### Crystals that contain oxygen compared by volume per atom and density

Calculations with PBE in VASP give the volume per atom and density shown here. The set holds 10 crystals that contain oxygen. One column is different. The mean atomic mass comes from the formula, not from the calculations.

| crystal | structure | volume per atom (Å³) | mean atomic mass (u) | density (g/cm³) |
|---|---|---|---|---|
| Ba2Hf2O | P6mm | 31.4 | 129.53 | 6.86 |
| MgZnO4 | P4/mmm | 10.4 | 25.61 | 4.08 |
| MgO | I4mm | 9.6 | 20.15 | 3.48 |
| PbO | Pnma | 21.0 | 111.60 | 8.82 |
| Li3OF | Pm-3m | 10.0 | 11.16 | 1.86 |
| AlBO2 | P4/mmm | 9.1 | 17.45 | 3.18 |
| La3YO2 | R-3m | 27.4 | 89.61 | 5.44 |
| Si7N8O2 | P1 | 12.2 | 20.04 | 2.73 |
| Ta4O | Im-3m | 16.9 | 147.96 | 14.50 |
| CaO | Fd-3m | 13.2 | 28.04 | 3.54 |

At the top of the range is Ba2Hf2O, with the largest volume per atom: 31.4 Å³. At the bottom is AlBO2, with 9.1 Å³. Crystals with a larger volume per atom mostly have a higher mean atomic mass as well. The trend is not strict. Take La3YO2 and Ta4O. La3YO2 has the larger volume per atom, 27.4 Å³ against 16.9 Å³. But its mean atomic mass is lower, 89.61 u against 147.96 u.